Calculations with HSE06+D3(BJ) in the unnamed plane-wave code were carried out for 13 crystals of space group P-1, and the resulting volume per atom and formation energy are tabulated below.

```
crystal,volume per atom (Å³),formation energy (eV/atom)
C4S3F4,16.5,-0.5004
PH2C8SF3,12.5,-0.2952
HgH4C3NCl2,13.9,-0.2869
PTeH2C8F3,13.3,-0.2026
C4S3Cl4,20.8,-0.0029
H2C6S2I2O,16.6,0.0494
Te2H3C4NO,13.9,0.0581
C4S3Br4,22.6,0.0698
C8NCl4,16.1,0.1312
H6Se4C13,13.4,0.2348
C4S3N5,13.5,0.3475
Se3C4N5,14.4,0.5390
Te3C4N5,15.7,0.6378
```

C4S3Br4 has the largest volume per atom of the table, 22.6 Å³, and PH2C8SF3 the smallest, 12.5 Å³. No systematic connection between the formation energy and the volume per atom can be made out from the values listed. The series C4S3F4 16.5 Å³, C4S3Cl4 20.8 Å³, C4S3Br4 22.6 Å³ follows one element down its group, and the volume per atom is higher at each step. Averaged over the 6 crystals that contain hydrogen, the volume per atom is 13.9 Å³. Over the other crystals it is 17.1 Å³.